# Density, minimum optical phonon frequency, formation energy and mean nearest-neighbour distance of crystals of space group Fm-3m

Below are 11 crystals of space group Fm-3m. We calculated their density, minimum optical phonon frequency, formation energy and mean nearest-neighbour distance with PET-MAD-S 1.6, using UPET.

```
crystal	density (g/cm³)	min. optical phonon at Γ (cm⁻¹)	formation energy (eV/atom)	mean nearest-neighbour distance (Å)
Pt7Sn	19.454	45	-0.1963	2.8188
ScInAu2F6	7.411	-55	-2.1914	2.2553
Tl6I3N	6.470	-107	-0.0999	2.9561
Li3WF6	4.377	-240	-2.4005	2.0902
Li3WBr6	4.105	-163	-0.9309	2.7733
Cs2SeBrF6	3.953	-38	-2.0701	2.3018
K3Bi	3.431	55	-0.5171	3.7151
Li3Ag	3.233	175	-0.1226	2.7790
Li3WCl6	3.045	-196	-1.2048	2.6076
Li3La	2.611	215	0.1231	3.2073
Rb2KScH6	2.346	69	-0.3635	2.2860
```

Crystals with a higher minimum optical phonon frequency tend to have a higher formation energy as well. Not all crystals follow it. K3Bi has a higher minimum optical phonon frequency than Tl6I3N, 55 cm⁻¹ versus -107 cm⁻¹. Its formation energy, however, is lower: -0.5171 eV/atom versus -0.0999 eV/atom. Of all crystals in the table, Li3La has the highest minimum optical phonon frequency (215 cm⁻¹). Li3WF6 has the lowest minimum optical phonon frequency (-240 cm⁻¹). Split the table into two groups. The 3 crystals that contain tungsten have a mean minimum optical phonon frequency of -200 cm⁻¹. The rest have a mean of 45 cm⁻¹.

Check the table for negative frequencies. Each one is an imaginary frequency. When you find one, the structure is not stable in this form. Whether all of these crystals can be made is not clear from these calculations. Some of them exist only on paper.